**Survey of densities across crystals that contain aluminium**

For 12 crystals that contain aluminium, the densities were calculated with r2SCAN using VASP 6.6.1, and the results are collected in the table below. The mean atomic mass listed here requires no calculation beyond averaging the atomic masses in the formula.

| crystal | structure | density (g/cm³) | mean atomic mass (u) |
|---|---|---|---|
| AlN | R3m | 3.3 | 20 |
| Ga3AlN4 | P-43m | 5.4 | 37 |
| AlSe2 | P6/mmm | 4.8 | 62 |
| GaAlN2 | P4/mmm | 5.8 | 31 |
| AlIr | CsCl type | 13.6 | 110 |
| ScAl2 | cubic Laves | 3.0 | 33 |
| TiAl3 | I4/mmm | 3.4 | 32 |
| AlPt | CsCl type | 12.8 | 111 |
| ScAl3N4 | P1 | 3.4 | 23 |
| Al2BiN | P-4m2 | 6.3 | 69 |
| TiAl3 | Pmmn | 3.4 | 32 |
| Al4AsN3 | P-43m | 3.6 | 28 |

Crystals with a higher density tend, on the whole, to have a higher mean atomic mass as well. An exception is Al4AsN3 compared with ScAl2: although the density of Al4AsN3 is higher (3.6 g/cm³ against 3.0 g/cm³), its mean atomic mass is lower (28 u against 33 u). The lower density of ScAl2 compared with Al4AsN3, despite its heavier atoms, is explained by its volume per atom: 17.98 Å³, as opposed to 13.00 Å³.